## Computed density of states near the Fermi level, Fermi velocity and mean nearest-neighbour distance of crystals that contain calcium

For 11 crystals that contain calcium, the table reports the density of states near the Fermi level, Fermi velocity and mean nearest-neighbour distance. These are calculated values: VASP 6.6.1 was used with PBEsol throughout. Please keep in mind that the mean atomic mass follows from the formula alone and did not come out of the calculations.

```
crystal            DOS within 0.2 eV of the Fermi level (states/eV per atom)  mean Fermi velocity (×10⁵ m/s)  mean atomic mass (u)  mean nearest-neighbour distance (Å)
CaSi2 (P6/mmm)                                                           0.5                           6.624                 32.08                               2.6035
CaSi2 (fluorite)                                                         0.4                           6.144                 32.08                               2.8186
Ca3Al (Fm-3m)                                                            0.7                           3.880                 36.80                               3.3927
Ca2LiGa (Heusler)                                                        0.6                           3.278                 39.20                               3.2042
CaAlGe (P-6m2)                                                           0.3                           6.796                 46.56                               2.7121
Ca2CuGe (Amm2)                                                           0.6                           3.713                 54.08                               2.6786
Ca2AgGe (Amm2)                                                           0.6                           3.783                 65.16                               2.9216
Ca2GaSn (Amm2)                                                           0.3                           4.353                 67.15                               2.9683
Ca2AuGe (Amm2)                                                           0.6                           3.709                 87.44                               2.9099
CaLa (P4/mmm)                                                            1.6                           3.184                 89.49                               3.6239
CaCdPd2 (Heusler)                                                        0.4                           6.879                 91.33                               2.8784
```

In most cases, a crystal whose Fermi velocity is higher has a density of states near the Fermi level that is lower, although there are exceptions. Ca3Al and Ca2LiGa go against this tendency. The Fermi velocity of Ca3Al (3.880 ×10⁵ m/s) is higher than that of Ca2LiGa (3.278 ×10⁵ m/s), yet its density of states near the Fermi level (0.7 states/eV per atom) is higher than the density of states near the Fermi level of Ca2LiGa (0.6 states/eV per atom).